Below, the table shows the densities of 15 crystals of two elements, as we calculate them with SevenNet-0+D3(BJ) in SevenNet. We obtain the mean atomic mass from the formula, not from the calculations.

<table>
<tr><th>crystal</th><th>structure</th><th>mean atomic mass (u)</th><th>density (g/cm³)</th></tr>
<tr><td>SiO2</td><td>C222_1</td><td>20</td><td>2.276</td></tr>
<tr><td>CdP2</td><td>P2_1/c</td><td>58</td><td>4.241</td></tr>
<tr><td>SrH2</td><td>fluorite</td><td>30</td><td>3.070</td></tr>
<tr><td>RbI</td><td>CsCl type</td><td>106</td><td>4.224</td></tr>
<tr><td>BeCl2</td><td>Ibam</td><td>27</td><td>2.009</td></tr>
<tr><td>LiF</td><td>rock salt</td><td>13</td><td>2.680</td></tr>
<tr><td>CuBr</td><td>zinc blende</td><td>72</td><td>5.379</td></tr>
<tr><td>ZnS</td><td>P6_3mc</td><td>49</td><td>4.145</td></tr>
<tr><td>Cu2O</td><td>Pn-3m</td><td>48</td><td>6.270</td></tr>
<tr><td>Cu2Se</td><td>Pn-3m</td><td>69</td><td>4.896</td></tr>
<tr><td>HgS</td><td>P3_221</td><td>116</td><td>8.055</td></tr>
<tr><td>GeO2</td><td>P3_221</td><td>35</td><td>4.260</td></tr>
<tr><td>TiO2</td><td>P4_2/mnm</td><td>27</td><td>4.208</td></tr>
<tr><td>CsBr</td><td>rock salt</td><td>106</td><td>3.661</td></tr>
<tr><td>HfTe5</td><td>Cmcm</td><td>136</td><td>7.179</td></tr>
</table>

At 8.055 g/cm³, the density of HgS is the highest density in the table. The lowest density belongs to BeCl2, with 2.009 g/cm³. Most crystals follow one pattern here: the higher the density, the higher the mean atomic mass. Compared with CsBr, Cu2O goes against the trend. It has a higher density, 6.270 g/cm³ instead of 3.661 g/cm³, and still its mean atomic mass of 48 u is lower than the 106 u of CsBr. The volume per atom explains the result. It is 48.267 Å³ for CsBr and 12.632 Å³ for Cu2O. Density is mean atomic mass divided by this volume, so the roomier structure of CsBr makes it the less dense crystal despite its heavier atoms. The density is almost the same for RbI (4.224 g/cm³) and GeO2 (4.260 g/cm³). Their mean atomic masses, 106 u and 35 u, are clearly different.